This table covers 12 crystals that contain hafnium. Their formation energy, mean nearest-neighbour distance and density were obtained from calculations with PBEsol in SIESTA.

| crystal | formation energy (eV/atom) | mean nearest-neighbour distance (Å) | density (g/cm³) |
|---|---|---|---|
| LaHfCoAu (Amm2) | -0.224 | 2.578 | 11.8 |
| HfNbW2Si4 (Pmm2) | -0.279 | 2.581 | 10.0 |
| Hf2Sn2PI (P4mm) | -0.410 | 2.848 | 9.4 |
| HfV3Si4 (Pm) | -0.529 | 2.452 | 6.6 |
| ScZr2HfCu4Si8 (I4mm) | -0.562 | 2.533 | 6.1 |
| HfTiV2Si4 (Pm) | -0.618 | 2.462 | 6.4 |
| HfTi2NbSi8 (Amm2) | -0.628 | 2.516 | 5.6 |
| Zr2HfTiSi8 (Cm) | -0.713 | 2.540 | 5.6 |
| HfTiS4 (R-3m) | -1.372 | 2.465 | 5.8 |
| HfWN2 (P-6) | -1.424 | 2.086 | 14.2 |
| Hf3N4 (C2/m) | -2.039 | 2.139 | 10.9 |
| Zr3HfO8 (Cm) | -3.611 | 1.999 | 5.5 |

On the whole, the mean nearest-neighbour distance increases with the formation energy, though the trend admits exceptions. Take HfV3Si4 and Zr2HfTiSi8. The formation energy of HfV3Si4 is higher, -0.529 eV/atom against -0.713 eV/atom, but its mean nearest-neighbour distance, 2.452 Å, is smaller than that of Zr2HfTiSi8, 2.540 Å. The mean nearest-neighbour distance is largest for Hf2Sn2PI, with 2.848 Å, and smallest for Zr3HfO8, with 1.999 Å.